Crystals of space group Pnma: density and mean nearest-neighbour distance

For 14 crystals of space group Pnma, the table gives the density and mean nearest-neighbour distance as calculated in UPET 0.3.1 at the PET-OMat-S+D3(BJ) level. Mean atomic masses need no calculation of the kind above. They are read off the chemical formula.

```
crystal,density (g/cm³),mean nearest-neighbour distance (Å),mean atomic mass (u)
BaI2,5.198,3.50,130.38
LaAsTe,6.832,2.98,113.81
KBaI3,3.893,3.42,111.43
Bi2S3,7.068,2.70,102.83
LaScSe3,5.580,2.72,84.16
BaCl2,3.913,3.12,69.41
PbZrO3,8.124,2.20,69.28
TiNiGe,7.372,2.42,59.73
SbOF,5.268,2.01,52.25
CaSnO3,5.454,2.13,41.36
CaMgSi,2.344,2.82,30.82
MgSiO3,4.059,1.84,20.08
CaH2,2.055,2.26,14.03
H4CSN2,1.527,1.15,9.51
```

- There is a tendency for the mean atomic mass to be higher when the mean nearest-neighbour distance is larger.
- The tendency does not hold for CaMgSi and PbZrO3. Although CaMgSi has a larger mean nearest-neighbour distance (2.82 Å against 2.20 Å), its mean atomic mass of 30.82 u is lower than the 69.28 u of PbZrO3.
- The mean nearest-neighbour distance ranges from 1.15 Å for H4CSN2 to 3.50 Å for BaI2.